Here are 6 crystals of space group I-42m that contain oxygen with their minimum direct gaps. The values come from LDA calculations run in CP2K. The crystal structures were relaxed with PBEsol beforehand. Mean atomic mass comes from the formula alone, not from the calculations.

```
crystal,minimum direct gap (eV),mean atomic mass (u)
CsYSn2O6,0.8,56
RbYSn2O6,1.2,51
KYSn2O6,1.4,46
LaAl2BiO6,2.4,50
LaScAl2O6,3.0,33
LaYAl2O6,3.5,38
```

Of all the crystals here, CsYSn2O6 has the smallest minimum direct gap, 0.8 eV, and LaYAl2O6 the largest, 3.5 eV. As a rule, though with exceptions, the mean atomic mass is lower where the minimum direct gap is larger. This does not hold for LaAl2BiO6 and KYSn2O6, though: the minimum direct gap of LaAl2BiO6 is larger (2.4 eV compared with 1.4 eV), yet its mean atomic mass is higher than that of KYSn2O6 (50 u compared with 46 u). Going down the group in KYSn2O6 1.4 eV, RbYSn2O6 1.2 eV, CsYSn2O6 0.8 eV, the minimum direct gap falls at each step.